This table gathers calculated values of band gaps for 9 crystals that contain lutetium. The calculations used mBJ and were run in VASP 6.6.1. Structural relaxation was done separately, with PBEsol. The mean atomic mass is not a calculated result but follows directly from the formula.

```
crystal                mean atomic mass (u)  band gap (eV)
LuCuBiI (P3m1)                        143.6            0.3
LuNiSb (half-Heusler)                 118.5            0.2
Lu8Te3SO8 (P4/mmm)                     97.1            1.5
LaLuO3 (P2_1/m)                        72.4            4.8
LuTa2AlO8 (P2)                         57.7            5.0
LuBO3 (R-3c)                           46.8            7.4
LuPO4 (P2_1/c)                         45.0            8.2
LuPO4 (P6_222)                         45.0            8.6
LuYP2O8 (I-4m2)                        37.8            7.8
```

Crystals with a higher mean atomic mass tend to have a smaller band gap. The trend does not hold for LuPO4 (P6_222) and LuYP2O8. Although LuPO4 (P6_222) has the higher mean atomic mass (45.0 u versus 37.8 u), its band gap of 8.6 eV is larger than the 7.8 eV of LuYP2O8. For the 3 crystals that contain phosphorus, the band gap averages 8.2 eV. The other crystals average 3.2 eV. LuPO4 (P6_222) shows the largest band gap in the table, at 8.6 eV, while LuNiSb shows the smallest, at 0.2 eV. Some of the crystals considered here exist only on paper, and calculations like these cannot show whether all of them can be made.